Calculations with PBEsol in SIESTA give the maximum zone-centre phonon frequency without LO shift, band gap and density of the 6 crystals that contain potassium shown in the table. Unlike the other quantities, the mean atomic mass is taken from the formula rather than calculated.

```
crystal    structure  max. phonon at Γ, no LO shift (cm⁻¹)  band gap (eV)  density (g/cm³)  mean atomic mass (u)
RbKPtI6        F-43m                                188.33           0.00              5.5                   120
KI         rock salt                                102.60           4.04              3.2                    83
K2CdPbCl6     P4/mmm                                288.89           0.87              3.3                    61
KNbS3           Amm2                                429.90           0.00              3.3                    46
KCu4O3        P4/mmm                                442.37           0.00              5.4                    43
KAlF4          I-4m2                                775.88           6.44              2.6                    24
```

Crystals with a larger band gap generally have a lower density.